**Calculated maximum gap near the Fermi level, distance to the site's neighbours and change in volume per atom for point defects in crystals that contain aluminium**

The table below lists the maximum gap near the Fermi level, distance to the site's neighbours and change in volume per atom of 15 point defects in crystals that contain aluminium, all calculated with r2SCAN in GPAW.

| crystal | crystal structure | defect | max. gap near the Fermi level (eV) | mean distance to neighbours (Å) | change in volume (%) |
|---|---|---|---|---|---|
| ScAl3C3 | P6_3/mmc | Sn-doped, cell of 42 atoms | 0.410 | 2.173 | 1.471 |
| AlCuO2 | R-3m | Au-doped, cell of 28 atoms | 1.147 | 2.187 | 5.459 |
| Al5InN6 | P3m1 | Si-doped, cell of 48 atoms | 0.464 | 2.243 | 3.778 |
| Al3Ga3PN5 | P1 | 6.67% S | 2.009 | 2.336 | 3.414 |
| Al2GaAs3 | P3m1 | 25% Si | 1.149 | 2.404 | -0.294 |
| AlCuSeS | R3m | 14.3% Pt | 0.428 | 2.413 | 0.491 |
| GaAlSb2 | Cm | 12.5% Si | 0.941 | 2.462 | -2.993 |
| GaAlP2 | P3m1 | 12.5% Se | 1.687 | 2.537 | 1.920 |
| Al2AsP | Cm | Cd-doped, cell of 36 atoms | 1.536 | 2.582 | 1.036 |
| Al3As2P | Imm2 | Sn-doped, cell of 30 atoms | 1.775 | 2.584 | 1.113 |
| AlGeP | P3m1 | Pb-doped, cell of 24 atoms | 0.462 | 2.604 | 2.636 |
| Al4As3P | Pmm2 | Sb-doped, cell of 32 atoms | 1.591 | 2.609 | 1.577 |
| Al4GaAs5 | Cm | 25% Cd | 1.419 | 2.628 | 3.794 |
| Al2GaSb3 | P3m1 | Sn-doped, cell of 24 atoms | 0.882 | 2.643 | 0.119 |
| Al3GaIn2Sb6 | Cm | 16.7% Te | 0.600 | 2.856 | 2.348 |

Of the crystals in the table, Al3GaIn2Sb6 with 16.7% Te has the largest distance to the site's neighbours, at 2.856 Å, and Sn-doped ScAl3C3 has the smallest distance to the site's neighbours, at 2.173 Å. For these crystals, the distance to the site's neighbours and the maximum gap near the Fermi level seem to vary independently of each other. Sn-doped ScAl3C3 (2.173 Å) and Au-doped AlCuO2 (2.187 Å) match closely in distance to the site's neighbours. In maximum gap near the Fermi level they are clearly apart, with 0.410 eV and 1.147 eV. Among the crystals that contain antimony, 3 in all, the mean distance to the site's neighbours is 2.654 Å, while the remaining crystals average 2.442 Å.